**Calculated band gap, mean nearest-neighbour distance and density of crystals that contain cadmium**

All values in the table are calculated. They cover the band gap, mean nearest-neighbour distance and density of 15 crystals that contain cadmium and come from PBE+D3(BJ) runs in VASP 6.6.1.

| crystal | band gap (eV) | mean nearest-neighbour distance (Å) | density (g/cm³) |
|---|---|---|---|
| CsCdBr3 (P6_3/mmc) | 2.9 | 3.0094 | 4.65 |
| Cs2CdHgBr6 (Fm-3m) | 0.0 | 3.0070 | 5.06 |
| CdI2 (P3m1) | 2.2 | 3.0007 | 5.72 |
| CdHgAsI (P3m1) | 0.0 | 2.6957 | 6.29 |
| CdSe (zinc blende) | 0.6 | 2.6512 | 5.54 |
| Cd2SeS (R3m) | 0.7 | 2.5673 | 5.18 |
| ZnCd2Cl6 (C2/m) | 3.6 | 2.5511 | 3.91 |
| MgCdCl4 (P2/m) | 3.8 | 2.5373 | 3.26 |
| CdZnS2 (R3m) | 1.4 | 2.3820 | 4.52 |
| CdPbO2 (Pmma) | 0.0 | 2.3542 | 9.34 |
| BeCdSeS (P3m1) | 1.0 | 2.2780 | 4.71 |
| CdO (P4_2/mnm) | 0.0 | 2.1815 | 6.12 |
| Zn2CdSn3O6 (P4mm) | 0.2 | 2.1434 | 6.17 |
| CdCuO2 (P2_1/m) | 0.0 | 1.9919 | 6.74 |
| CdSiN2 (P3m1) | 0.0 | 1.8335 | 5.76 |

Crystals with a larger band gap tend to have a lower density. One exception is Zn2CdSn3O6, whose band gap of 0.2 eV is larger than the 0.0 eV of Cs2CdHgBr6, whilst its density, 6.17 g/cm³, is higher than 5.06 g/cm³.

CdI2 and Cd2SeS are a further exception: CdI2 has the larger band gap (2.2 eV against 0.7 eV), yet its density is higher (5.72 g/cm³ against 5.18 g/cm³). Averaged over the 4 crystals that contain oxygen, the band gap is 0.1 eV. For the others it is 1.5 eV.